The mean nearest-neighbour distance and surface energy in this table were calculated for 9 films that contain iron with MEAM. The calculations were run in LAMMPS 22 Jul 2025.

```
crystal,crystal structure,film,mean nearest-neighbour distance (Å),surface energy (J/m²)
MnFe6(100),C2/m,8.9 Å,2.458,2.45
Fe2Co(100),Fmmm,4.2 Å,2.423,2.39
Fe3Ni2(001),Immm,6.7 Å,2.433,2.20
FeCo8Ni3(10-10),P-31m,11.1 Å,2.429,2.11
AlFe3(110),Fm-3m,6.1 Å,2.470,2.10
MnFeNi2(100),I-4m2,5.2 Å,2.486,2.04
FeNi3(111),Cu3Au type,6.0 Å,2.483,1.92
FePd3(100),Pmmn,8.9 Å,2.680,1.70
AlFe(110),CsCl type,10.2 Å,2.490,1.67
```

The surface energy ranges from 1.67 J/m² for AlFe(110) to 2.45 J/m² for MnFe6(100). In general, the mean nearest-neighbour distance tends to be smaller where the surface energy is higher, though not in every case. MnFe6(100) goes against this trend. Its surface energy is higher than that of FeCo8Ni3(10-10), 2.45 J/m² against 2.11 J/m². Yet its mean nearest-neighbour distance is larger, 2.458 Å against 2.429 Å.